Listed below are 9 point defects in crystals that contain sulfur with their maximum shift of a host atom, gap between filled and empty levels and defect formation energy, each worked out in the unnamed code with PBEsol.

```
crystal,crystal structure,defect,max. shift of a host atom (Å),gap between filled and empty levels (eV),defect formation energy (eV)
TiSnS4,Imma,"Sn vacancy, cell of 35 atoms",0.962,0.0,3.69
CdSbS2Br,C2/m,"Sb vacancy, cell of 29 atoms",0.773,0.0,3.41
Zn3Hg2S5,R3m,"Hg vacancy (site 1 of 2), cell of 29 atoms",0.375,0.0,1.95
Cd10Se9S,Cm,"Se interstitial, cell of 41 atoms",1.293,0.3,1.47
InAgS2,Fdd2,"Ag vacancy, −1% biaxial strain in the (110) plane, cell of 31 atoms",0.192,0.0,1.00
Pb7Te5S2,R-3m,"S interstitial, cell of 43 atoms",1.020,0.4,0.98
Na2H6SeSO10,P1,"S interstitial, cell of 41 atoms",1.136,2.8,0.34
GaInS2,Pmn2_1,"In-on-Ga antisite, cell of 32 atoms",0.189,1.3,0.17
Zr3HfS8,P1,"F interstitial, cell of 25 atoms",1.364,0.1,-1.91
```

A higher defect formation energy mostly goes with a smaller gap between filled and empty levels in this table, although the trend is not strict. Not all crystals follow this pattern. The defect formation energy is higher for the S interstitial in Pb7Te5S2 (0.98 eV) than for the F interstitial in Zr3HfS8 (-1.91 eV), whereas the gap between filled and empty levels of the S interstitial in Pb7Te5S2 (0.4 eV) is larger than that of the F interstitial in Zr3HfS8 (0.1 eV). We treat the defects as neutral, with energies given for exchange of atoms with the pure elements.